# Results for sheets that contain oxygen: electron affinity and band gap

Listed here are the electron affinity and band gap of 10 sheets that contain oxygen. Each value was computed with PBE0@PBE in GPAW. The structures were not relaxed with the method used here. They were relaxed with rev-vdW-DF2 first.

| crystal | form | electron affinity (eV) | band gap (eV) |
|---|---|---|---|
| MoO3 | 2 layers | 5.99 | 3.969 |
| WO2 | turned 180°, O over W | 4.24 | 2.723 |
| CdMoTeO6 | 2 layers | 4.12 | 5.210 |
| SnPbO2 | 4 layers | 3.42 | 2.064 |
| GeSnO2 | single layer | 3.36 | 3.220 |
| LiSbO2 | 3 layers | 2.83 | 3.071 |
| PbO | 3 layers | 2.05 | 3.187 |
| PbSeO3 | 2 layers | 1.98 | 5.149 |
| MgPbO2 | 2 layers | 1.92 | 3.280 |
| PbHClO | single layer | 1.91 | 5.110 |

At 5.99 eV, the electron affinity of MoO3 is the largest here. The electron affinity of PbHClO, 1.91 eV, is the smallest. Knowing the band gap of a crystal here says little about its electron affinity. For band gap, CdMoTeO6 and PbSeO3 are close, at 5.210 eV and 5.149 eV. For electron affinity they are far apart, at 4.12 eV and 1.98 eV. The mean electron affinity is 2.26 eV for the 5 crystals that contain lead and 4.11 eV for the rest.